The following table gathers 9 crystals that contain magnesium, together with their effective electron mass, band gap, effective hole mass and volume per atom as calculated at the PBE level in VASP 6.6.1.

```
crystal     structure  electron mass (mₑ)  band gap (eV)  hole mass (mₑ)  volume per atom (Å³)
MgGeO2             Pm                0.71            1.3           2.426                 15.32
MgSc2SiO6       P-6m2                0.62            2.1           1.809                 11.01
Mg3Se2S         P-6m2                0.43            1.8           0.574                 20.13
MgO            P6_3mc                0.34            3.5           1.066                 12.20
Mg2Zn5O7          R3m                0.20            1.1           0.762                 12.33
Mg2Zn2TeS3       Pmm2                0.19            1.1           0.594                 23.91
Mg3Zn3TeS5       P3m1                0.19            0.5           0.306                 23.16
SrMgZnN2         P2/c                0.15            1.0           0.361                 14.24
MgZn3Cd2O6       C222                0.12            0.5           0.370                 13.76
```

The 5 crystals that contain zinc have a mean band gap of 0.8 eV, while the others average 2.2 eV. On the whole, the band gap rises along with the effective electron mass: where the effective electron mass is larger, the band gap is usually larger too. Contrary to this tendency, MgGeO2 has a larger effective electron mass than MgO (0.71 mₑ against 0.34 mₑ), while its band gap is smaller (1.3 eV against 3.5 eV). As is usual for PBE, the calculated band gaps tend to be smaller than the measured ones. PBE usually gives volumes slightly larger than measured ones, and so densities that are slightly too low.